# The volume per atom and formation energy of crystals that contain iridium

Calculations with PBE in VASP give the volume per atom and formation energy of the 9 crystals that contain iridium listed below. The column of mean atomic masses is derived from the formulas rather than computed.

```
crystal             mean atomic mass (u)  volume per atom (Å³)  formation energy (eV/atom)
Ag3Ir (Cu3Au type)                   129                 16.76                       0.411
Tb2Cr15Ir2 (R-3m)                     78                 13.83                       0.161
Fe2IrB2 (Pnnm)                        65                  9.62                      −0.293
PdIrGe2 (Pmc2_1)                     111                 16.28                      −0.408
AlCuIr (P3m1)                         94                 13.89                      −0.231
IrRu3O8 (P2/m)                        52                 10.73                      −1.000
Ca2LaIrO6 (R-3)                       51                 14.43                      −2.298
PrCoIrP2 (P3_221)                     91                 17.23                      −0.958
TbCoIrSi2 (P4/nmm)                    93                 16.06                      −0.872
```

The formation energy ranges from −2.298 eV/atom for Ca2LaIrO6 to 0.411 eV/atom for Ag3Ir. Crystals with a higher mean atomic mass mostly have a higher formation energy as well. PdIrGe2 and Tb2Cr15Ir2 go against the tendency. With 111 u against 78 u, the mean atomic mass of PdIrGe2 is higher, while its formation energy, −0.408 eV/atom, is lower than that of Tb2Cr15Ir2, 0.161 eV/atom. Nearly the same mean atomic mass does not mean the same formation energy, as IrRu3O8 (52 u, −1.000 eV/atom) and Ca2LaIrO6 (51 u, −2.298 eV/atom) show.

PBE usually gives volumes slightly larger than measured, and so densities slightly too low.